Shear modulus, elastic constant C13, elastic constant C44 and Debye temperature of crystals that contain carbon

This table gives calculated values of the shear modulus, elastic constant C13, elastic constant C44 and Debye temperature for 12 crystals that contain carbon, obtained with PET-OMat-S in UPET.

```json
[
  {"crystal": "Zr2HfC (P6_3/mmc)", "shear modulus (GPa)": 59.0, "C13 (GPa)": 57, "C44 (GPa)": 42.1, "elastic Debye temperature (K)": 332.88},
  {"crystal": "Si4GeSn2C5 (P3m1)", "shear modulus (GPa)": 78.9, "C13 (GPa)": 77, "C44 (GPa)": 65.2, "elastic Debye temperature (K)": 558.27},
  {"crystal": "Zr2W2C3 (R3m)", "shear modulus (GPa)": 102.3, "C13 (GPa)": 166, "C44 (GPa)": 68.4, "elastic Debye temperature (K)": 437.30},
  {"crystal": "NbCrMo2C2 (P3m1)", "shear modulus (GPa)": 112.8, "C13 (GPa)": 152, "C44 (GPa)": 86.3, "elastic Debye temperature (K)": 536.91},
  {"crystal": "Cr4GaInC2 (P-6m2)", "shear modulus (GPa)": 91.0, "C13 (GPa)": 93, "C44 (GPa)": 99.5, "elastic Debye temperature (K)": 511.88},
  {"crystal": "TiAl2W3C2 (P3m1)", "shear modulus (GPa)": 100.8, "C13 (GPa)": 145, "C44 (GPa)": 118.5, "elastic Debye temperature (K)": 432.87},
  {"crystal": "HfTaVC2 (R3m)", "shear modulus (GPa)": 130.8, "C13 (GPa)": 125, "C44 (GPa)": 123.0, "elastic Debye temperature (K)": 480.32},
  {"crystal": "Ta3V2CrC6 (P-6)", "shear modulus (GPa)": 103.5, "C13 (GPa)": 160, "C44 (GPa)": 127.1, "elastic Debye temperature (K)": 490.12},
  {"crystal": "Zr2TaSiC2 (P3m1)", "shear modulus (GPa)": 112.5, "C13 (GPa)": 127, "C44 (GPa)": 132.2, "elastic Debye temperature (K)": 509.62},
  {"crystal": "Ti4AlCN4 (R3m)", "shear modulus (GPa)": 145.6, "C13 (GPa)": 150, "C44 (GPa)": 132.5, "elastic Debye temperature (K)": 843.93},
  {"crystal": "Zr5CN4 (R-3m)", "shear modulus (GPa)": 136.7, "C13 (GPa)": 154, "C44 (GPa)": 153.8, "elastic Debye temperature (K)": 629.61},
  {"crystal": "HfNb2CN2 (P3m1)", "shear modulus (GPa)": 131.2, "C13 (GPa)": 212, "C44 (GPa)": 171.8, "elastic Debye temperature (K)": 539.86}
]
```

- HfNb2CN2 has the highest elastic constant C44 in the table (171.8 GPa). The lowest elastic constant C44 is found for Zr2HfC (42.1 GPa).
- Sorted by elastic constant C44, the crystals fall roughly into the same order by shear modulus. A higher elastic constant C44 usually comes with a higher shear modulus.
- The tendency does not hold for Cr4GaInC2 and Zr2W2C3. The elastic constant C44 of Cr4GaInC2, 99.5 GPa, is higher than that of Zr2W2C3, 68.4 GPa, but its shear modulus, 91.0 GPa, is lower than the 102.3 GPa of Zr2W2C3.
- Among the 3 crystals that contain nitrogen, the elastic constant C44 averages 152.7 GPa, and among the others it averages 95.8 GPa.

Such calculations leave open whether all these crystals can be made. Several of them exist only on paper.